**Calculated volume per atom, density, band gap and formation energy for crystals that contain sodium**

Here are 15 crystals that contain sodium. The volume per atom, density, band gap and formation energy in each row come from WC calculations run in SIESTA 5.4.2.

```
crystal     structure  volume per atom (Å³)  density (g/cm³)  band gap (eV)  formation energy (eV/atom)
Na2PIO8            P3                27.880            1.647            0.0                       −0.86
Na6S5O             P3                21.747            2.000            0.8                       −0.97
K4NaCl5          R-3m                29.016            2.041            5.1                       −2.12
BaNa6As          R-3m                33.419            2.175            0.0                       −0.10
NaGaSi         P4/nmm                20.895            3.200            0.0                       −0.06
Na4HgAs2         R-3m                27.866            3.766            0.5                       −0.42
NaCuO          P4/mmm                13.887            4.087            0.3                       −0.93
NaCu3Ru2S6       C2/m                19.103            4.405            0.0                       −0.28
NaFeAs         P4/nmm                17.207            4.946            0.0                       −0.24
NaSbSeO           R3m                19.521            5.098            1.3                       −0.94
NaAgO          P4/mmm                15.412            5.274            0.0                       −0.78
RbNaBi2F8        P2/m                16.504            5.688            4.3                       −2.73
Na2Sn5Bi       I4/mmm                26.944            6.537            0.0                       −0.16
NaLiAu2Se2       P4mm                20.156            7.989            0.0                       −0.49
NaHg2Bi       Heusler                24.535           10.713            0.0                       −0.21
```

The formation energy ranges from −2.73 eV/atom for RbNaBi2F8 up to −0.06 eV/atom for NaGaSi. Crystals with a larger band gap mostly have a lower formation energy. Na4HgAs2 and Na2PIO8 go against this. Na4HgAs2 has the larger band gap, 0.5 eV to 0.0 eV, while its formation energy of −0.42 eV/atom is higher than the −0.86 eV/atom of Na2PIO8.

Some of these crystals exist only on paper, and calculations like these do not tell whether all of them can be made.